### Results for crystals with the Heusler structure that contain silver: calculated elastic constant C11, lattice parameter a and density of states near the Fermi level

For each of 6 crystals with the Heusler structure that contain silver, the elastic constant C11, lattice parameter a and density of states near the Fermi level given in the table were obtained from r2SCAN calculations carried out with the unnamed plane-wave code.

\begin{tabular}{lrrr}
\hline
crystal & C11 (GPa) & a (Å) & DOS within 0.2 eV of the Fermi level (states/eV per atom) \\
\hline
ZnCd2Ag & 74.56 & 6.63 & 0.2 \\
Zn2AgAu & 132.30 & 6.28 & 0.2 \\
Mg2ZnAg & 77.78 & 6.57 & 0.3 \\
ZnCu2Ag & 129.30 & 6.00 & 0.3 \\
ZnIn2Ag & 44.13 & 6.95 & 0.4 \\
Al2CoAg & 177.04 & 6.01 & 0.6 \\
\hline
\end{tabular}

Al2CoAg shows the highest elastic constant C11 in the set, 177.04 GPa, while the lowest elastic constant C11, 44.13 GPa, is found for ZnIn2Ag. Crystals with a higher elastic constant C11 tend to have a smaller lattice parameter a, although the trend is not without exceptions. Zn2AgAu and ZnCu2Ag go against this tendency. Zn2AgAu has the higher elastic constant C11 of the two (132.30 GPa against 129.30 GPa). Yet its lattice parameter a is larger: 6.28 Å against 6.00 Å.